### Calculated maximum atomic spin moment and maximum gap near the Fermi level: point defects in crystals that contain oxygen

What the table holds is the maximum atomic spin moment and maximum gap near the Fermi level of 9 point defects in crystals that contain oxygen, and every value comes from a PBE+U calculation run in VASP 6.6.1. For the structures, we used ones already relaxed with PBE, a separate method from the one used here.

| crystal | crystal structure | defect | max. spin moment of an atom (μB) | max. gap near the Fermi level (eV) |
|---|---|---|---|---|
| V2Mn2O7 | C2/m | In-doped, cell of 33 atoms | 4.57 | 0.6 |
| NaCuO2 | C2/m | 16.7% F | 0.53 | 0.9 |
| BiFeO3 | R3c | Fe-on-Bi antisite, cell of 30 atoms | 4.23 | 1.5 |
| VCrO4 | Cmcm | 25% Mo | 3.07 | 1.5 |
| K3NaCr2O8 | P-3m1 | Cr vacancy, cell of 27 atoms | 1.35 | 1.7 |
| PbTiO3 | P4mm | Cl-doped, cell of 30 atoms | 0.71 | 2.1 |
| Ba2ZnMoO6 | Fm-3m | N-doped, cell of 40 atoms | 0.25 | 2.3 |
| Mg3ZnO4 | R-3m | N-doped, cell of 72 atoms | 0.47 | 2.4 |
| Zn2Al3GaO8 | R-3m | Zn vacancy, cell of 27 atoms | 0.40 | 3.3 |

Broadly, crystals with a larger maximum atomic spin moment have a smaller maximum gap near the Fermi level, though not every pair follows this. Not every pair fits. With 1.35 μB, the Cr vacancy in K3NaCr2O8 has a larger maximum atomic spin moment than NaCuO2 with 16.7% F (0.53 μB), and still its maximum gap near the Fermi level of 1.7 eV is larger than that of NaCuO2 with 16.7% F, 0.9 eV. Here's one grouping: 3 crystals that contain zinc, with a mean maximum gap near the Fermi level of 2.7 eV, and the others, with a mean of 1.4 eV. Of all the crystals here, the Zn vacancy in Zn2Al3GaO8 gives the largest maximum gap near the Fermi level, 3.3 eV, and In-doped V2Mn2O7 the smallest maximum gap near the Fermi level, 0.6 eV.